Table below has 9 crystals of space group C2. Columns: longitudinal speed of sound and band gap. All values calculated with PBEsol in the unnamed plane-wave code.

| crystal | longitudinal speed of sound (km/s) | band gap (eV) |
|---|---|---|
| GeSn3S8 | 2.7 | 1.86 |
| AuSnAs | 3.1 | 0.00 |
| Li2In4Bi2SeS3 | 3.1 | 0.00 |
| Ga2Cu2Te3S | 4.2 | 0.41 |
| Zn2Cd4TeS5 | 4.2 | 0.94 |
| Na2Al2SeS3 | 4.4 | 3.23 |
| Mg2Ge2As3P | 4.9 | 0.93 |
| Zn3SiGe2P6 | 6.3 | 0.32 |
| HfTiSi3Ge | 6.3 | 0.00 |

The 5 crystals that contain sulfur average 3.7 km/s in longitudinal speed of sound. The others average 5.2 km/s. Checked longitudinal speed of sound against band gap. No clear relation in this set. Band gaps from PBEsol are usually smaller than measured ones.